Table of crystals that contain aluminium with their minimum direct gap and volume per atom

Calculations with WC, run in SIESTA 5.4.2, provide the minimum direct gap and volume per atom of the 10 crystals that contain aluminium in the table below.

```
crystal       structure  minimum direct gap (eV)  volume per atom (Å³)
Al4Sb3P           P-43m                      0.9                27.166
AlIn2SbP2          Imm2                      0.3                26.888
Al2Ga3Sb3As2         Cm                      0.3                26.645
GaAl3As4          P-43m                      1.2                23.313
AlAgS2             R-3m                      1.9                19.473
AlGa5N6            P3m1                      2.1                11.383
AlAgO2         P6_3/mmc                      2.5                11.103
Al2GaInO6            Cm                      2.3                10.417
Al2O3              C2/m                      4.8                 9.457
Al2O3              R-3c                      5.9                 8.628
```

In most cases, a crystal with a larger minimum direct gap shows a smaller volume per atom. Al4Sb3P runs against this tendency: its minimum direct gap is larger than that of Al2Ga3Sb3As2 (0.9 eV against 0.3 eV), yet its volume per atom is larger (27.166 Å³ against 26.645 Å³). Of all entries, Al4Sb3P has the largest volume per atom, at 27.166 Å³, and Al2O3 (R-3c) the smallest volume per atom, at 8.628 Å³.